**Results for crystals of two elements: calculated maximum zone-centre phonon frequency without LO shift and effective hole mass**

The table below lists the maximum zone-centre phonon frequency without LO shift and effective hole mass of 9 crystals of two elements, calculated with rev-vdW-DF2 in Quantum ESPRESSO.

| crystal | max. phonon at Γ, no LO shift (cm⁻¹) | hole mass (mₑ) |
|---|---|---|
| PbO (P4/nmm) | 395 | 2.998 |
| BeBr2 (Ibam) | 584 | 2.440 |
| MoTe2 (P6_3/mmc) | 287 | 1.450 |
| MoSe2 (R3m) | 341 | 0.980 |
| BN (Fmm2) | 1348 | 0.925 |
| SnS2 (CdI2 type) | 327 | 0.768 |
| HfS2 (CdI2 type) | 327 | 0.716 |
| SnSe (Pnma) | 178 | 0.256 |
| SnS (Cmcm) | 234 | 0.122 |

Crystals with a higher maximum zone-centre phonon frequency without LO shift tend to have a larger effective hole mass as well, although the trend is not without exceptions. One departure from the trend concerns BN and PbO. With 1348 cm⁻¹ against 395 cm⁻¹, BN has the higher maximum zone-centre phonon frequency without LO shift, but its effective hole mass (0.925 mₑ) is smaller than that of PbO (2.998 mₑ). The effective hole mass ranges from 0.122 mₑ for SnS to 2.998 mₑ for PbO. Taking separately the 3 crystals that contain tin, one finds a mean effective hole mass of 0.382 mₑ for them and of 1.585 mₑ for the rest.